This table collects calculated density and lattice parameter a for 8 crystals of space group P6_3/mmc that contain aluminium, obtained with LDA as implemented in GPAW 26.7.0. No calculation is needed for the mean atomic mass, which is determined by the formula.

```
crystal  density (g/cm³)   a (Å)  mean atomic mass (u)
Al                  2.82  2.8125                 26.98
AlCuO2              5.25  2.8272                 30.63
AlInO3              5.93  3.2263                 37.96
AlCuSe2             4.89  3.6943                 62.12
AlInSe3             5.38  4.1202                 75.74
Al2Re               8.41  3.4565                 80.06
AlW3C2             13.83  3.0185                100.42
AlInTe3             5.82  4.4808                104.92
```

Where the lattice parameter a is larger, the mean atomic mass is in most cases higher too. For AlCuSe2 and AlW3C2, the tendency is reversed. Although AlCuSe2 has the larger lattice parameter a (3.6943 Å against 3.0185 Å), its mean atomic mass of 62.12 u is lower than that of AlW3C2, 100.42 u.